### Calculated values of band gap and maximum atomic spin moment for crystals that contain oxygen

The band gap and maximum atomic spin moment of 7 crystals that contain oxygen are listed in the table below. All values were calculated with PBE0 in Quantum ESPRESSO. The geometries used here had been obtained beforehand by relaxation with r2SCAN.

| crystal | structure | band gap (eV) | max. spin moment of an atom (μB) |
|---|---|---|---|
| Ba2LaRuO6 | C2/m | 2.999 | 1.718 |
| TiMnO3 | R3c | 3.912 | 4.141 |
| NaLa2FeO6 | R-3 | 3.518 | 2.671 |
| Ba2LaRuO6 | R-3 | 3.024 | 1.718 |
| NaSc2FeO6 | R-3 | 3.540 | 2.686 |
| NaY2FeO6 | R-3 | 3.537 | 2.684 |
| Ba2LaRuO6 | P-1 | 2.999 | 1.718 |

In the sequence NaSc2FeO6 3.540 eV, NaY2FeO6 3.537 eV, NaLa2FeO6 3.518 eV, only one element changes, moving down its group, and the band gap decreases throughout. In most cases, the maximum atomic spin moment is larger where the band gap is larger. A mean band gap of 3.007 eV is obtained for the 3 crystals that contain ruthenium, and one of 3.627 eV for the rest.

Calculations of this kind do not show whether all of these crystals can be made, and some of them exist only on paper.